### Table of density, maximum zone-centre phonon frequency without LO shift and minimum optical phonon frequency for crystals of space group I4/mmm that contain selenium

This entry collects density, maximum zone-centre phonon frequency without LO shift and minimum optical phonon frequency for 7 crystals of space group I4/mmm that contain selenium. The values come from PET-OMat-S calculations carried out in UPET.

\begin{tabular}{lrrr}
\hline
crystal & density (g/cm³) & max. phonon at Γ, no LO shift (cm⁻¹) & min. optical phonon at Γ (cm⁻¹) \\
\hline
Ag2Se & 7.310 & 73 & 37.1 \\
Ge3SeS2 & 4.747 & 188 & -128.7 \\
Sn3SeS2 & 5.332 & 161 & -61.6 \\
Mg3SeS2 & 3.168 & 270 & 91.8 \\
Na6SeS2 & 2.103 & 248 & 74.3 \\
Sn4PbSe5 & 6.326 & 140 & -41.7 \\
Ge6SnSe7 & 5.442 & 198 & -102.7 \\
\hline
\end{tabular}

The density ranges from 2.103 g/cm³ for Na6SeS2 to 7.310 g/cm³ for Ag2Se. Crystals with a higher maximum zone-centre phonon frequency without LO shift generally have a lower density, though not without exception. Compare Mg3SeS2 and Na6SeS2: the maximum zone-centre phonon frequency without LO shift is higher for Mg3SeS2 (270 cm⁻¹ as opposed to 248 cm⁻¹), yet the density of Mg3SeS2 is higher, at 3.168 g/cm³ against 2.103 g/cm³. Splitting the table, the 4 crystals that contain sulfur give a mean density of 3.837 g/cm³, while the others give 6.359 g/cm³. Negative frequencies in the table stand for imaginary modes. Where one appears, the structure is unstable as given.